**Calculated ionisation energy, band gap and electron affinity for films that contain scandium**

The numbers below are calculated, not measured. They give ionisation energy, band gap and electron affinity for 11 films that contain scandium, from PBEsol runs in Quantum ESPRESSO.

| crystal | crystal structure | film | ionisation energy (eV) | band gap (eV) | electron affinity (eV) |
|---|---|---|---|---|---|
| ScIn2Cu3O6(010) | C2/m | 14.8 Å | 4.4 | 0.67 | 3.70 |
| ScAlN2(010) | C2/m | 7.6 Å | 3.9 | 0.68 | 3.19 |
| Sc2GaN3(10-10) | – | 8 Å, Sc at the surface | 4.3 | 0.81 | 3.44 |
| ScGa2InN4(010) | – | 12 Å, Sc at the surface | 3.5 | 1.01 | 2.51 |
| YSc3InN5(010) | Imm2 | 4.6 Å | 3.8 | 1.01 | 2.76 |
| Sc3InN4(100) | I4/mmm | 11.3 Å | 4.0 | 1.21 | 2.84 |
| ScGaN2(001) | Fd-3m | 6.5 Å | 4.3 | 1.42 | 2.84 |
| ScInO3(11-20) | P3m1 | 6.7 Å | 5.3 | 2.01 | 3.24 |
| Sc2Al3GaN6(10-10) | – | 9 Å, Sc at the surface | 3.9 | 2.11 | 1.74 |
| CuScO2(11-20) | P6_3/mmc | 6.4 Å | 4.4 | 2.28 | 2.11 |
| LaScO3(100) | Pnma | 8.7 Å | 5.7 | 3.60 | 2.10 |

ScIn2Cu3O6(010) has the smallest band gap here, 0.67 eV. At the other end is LaScO3(100), with 3.60 eV. There is a rough inverse trend. A larger band gap mostly comes with a smaller electron affinity. The trend breaks for ScInO3(11-20) and ScGa2InN4(010). Their band gaps are 2.01 eV and 1.01 eV, their electron affinities 3.24 eV and 2.51 eV. So ScInO3(11-20) has the larger band gap but a larger electron affinity.